Formation energy, effective hole mass and band gap in crystals of space group Imma

For 6 crystals of space group Imma, formation energy, effective hole mass and band gap were calculated with PBE, using CP2K. The table gives the results. Unlike the other columns, the mean atomic mass needs no calculation. The formula fixes it.

```
crystal    formation energy (eV/atom)  hole mass (mₑ)  mean atomic mass (u)  band gap (eV)
YAlO3                          −3.283             1.0                  32.8          4.395
CsAlSO                         −1.870             0.9                  52.0          2.894
BaZrSi2O7                      −2.602             1.1                  36.1          2.089
BaZrPb2O7                      −1.795             1.2                  68.6          0.575
ZrHfS4                         −1.620             0.5                  66.3          0.530
PtSnSe4                        −0.371             0.6                 104.9          0.405
```

4.395 eV for YAlO3 is the largest band gap listed. The smallest is 0.405 eV, for PtSnSe4. Mostly, the band gap is smaller in crystals whose formation energy is higher. CsAlSO and BaZrSi2O7 go against this. CsAlSO has the higher formation energy (−1.870 eV/atom against −2.602 eV/atom), yet its band gap is larger: 2.894 eV against 2.089 eV.